Here I have collected Fermi velocity, degree of spin polarisation near the Fermi level, net spin moment per atom and density of states near the Fermi level for 10 crystals of three elements. All values were calculated with r2SCAN, using the unnamed plane-wave code.

```
crystal     structure  mean Fermi velocity (×10⁵ m/s)  degree of spin polarisation (%)  net moment per atom (μB)  DOS within 0.2 eV of the Fermi level (states/eV per atom)
TaAlCo2       Heusler                           4.962                           100.00                       0.5                                                       0.21
Fe2PtSi         F-43m                           5.890                            10.12                       1.4                                                       0.36
TaFeRu2       Heusler                           4.962                            24.60                       1.2                                                       0.28
KPrH2           P-3m1                           1.514                            69.04                       0.8                                                       1.12
HoNiSb   half-Heusler                           0.801                            89.01                       1.3                                                       2.10
MnPd2Ge       Heusler                           7.130                             3.13                       1.1                                                       0.42
Al2CoRh          C2/m                           4.404                            32.77                       0.3                                                       0.53
Nb2CoCu        P4/mmm                           4.308                             5.90                       0.5                                                       0.49
CrGaCo2       Heusler                           2.254                            67.20                       0.8                                                       0.61
DyNiSb   half-Heusler                           0.347                            97.28                       1.7                                                       2.44
```

The highest Fermi velocity in the table belongs to MnPd2Ge (7.130 ×10⁵ m/s), the lowest to DyNiSb (0.347 ×10⁵ m/s). Broadly, a higher Fermi velocity comes with a lower density of states near the Fermi level in this table, although the pattern is not strict. The tendency does not hold for MnPd2Ge and TaAlCo2. Although MnPd2Ge has the higher Fermi velocity, 7.130 ×10⁵ m/s compared with 4.962 ×10⁵ m/s, its density of states near the Fermi level of 0.42 states/eV per atom is higher than the 0.21 states/eV per atom of TaAlCo2.